### Selected crystals of three elements and their calculated band gap and effective electron mass

Listed below are 16 crystals of three elements together with their band gap and effective electron mass. These quantities were computed with RPBE, and the calculations were run in Quantum ESPRESSO. The calculations rest on crystal structures obtained beforehand by relaxation with PBE. Unlike the other quantities, the mean atomic mass is determined by the formula alone and was not calculated.

\begin{tabular}{lrrrr}
\hline
crystal & structure & band gap (eV) & mean atomic mass (u) & electron mass (mₑ) \\
\hline
Al2SbAs & R3m & 0.4 & 63 & 0.093 \\
Al3InAs4 & P-43m & 1.2 & 62 & 0.090 \\
Mg2Hf3O8 & P6\_3mc & 4.7 & 55 & 1.569 \\
Ca3Se2S & P3m1 & 2.2 & 52 & 0.602 \\
ScTaO4 & P2\_1/c & 3.8 & 48 & 1.438 \\
WMoO6 & Amm2 & 1.5 & 47 & 0.479 \\
Al4As3P & P-43m & 1.5 & 45 & 0.314 \\
ScInO3 & R32 & 2.9 & 42 & 0.366 \\
AlInO3 & R3c & 2.4 & 38 & 0.285 \\
Ga3AlN4 & Pm & 2.3 & 37 & 0.207 \\
KNbO3 & R3m & 2.5 & 36 & 0.933 \\
SnSiO4 & F-43m & 2.9 & 35 & 0.475 \\
Mg2Zr3O8 & P6\_3mc & 4.1 & 35 & 2.017 \\
Al4AsP3 & P-43m & 1.4 & 34 & 0.309 \\
Si5PbN8 & Pm & 1.6 & 33 & 0.589 \\
Al3InO6 & R3 & 3.6 & 29 & 0.360 \\
\hline
\end{tabular}

Among the crystals in the table, Mg2Zr3O8 has the largest effective electron mass, at 2.017 mₑ, and Al3InAs4 has the smallest effective electron mass, at 0.090 mₑ. The table shows a tendency for the band gap to increase along with the effective electron mass, such that crystals with a larger effective electron mass mostly have a larger band gap.

Ca3Se2S and Al3InO6 do not follow the tendency. The effective electron mass is 0.602 mₑ for Ca3Se2S and 0.360 mₑ for Al3InO6, so larger for Ca3Se2S, while the band gap of Ca3Se2S (2.2 eV) is smaller than that of Al3InO6 (3.6 eV). On average, the effective electron mass is 0.237 mₑ for the 7 crystals that contain aluminium and 0.941 mₑ for the others.

Band gaps from RPBE are, as a rule, somewhat smaller than the measured ones.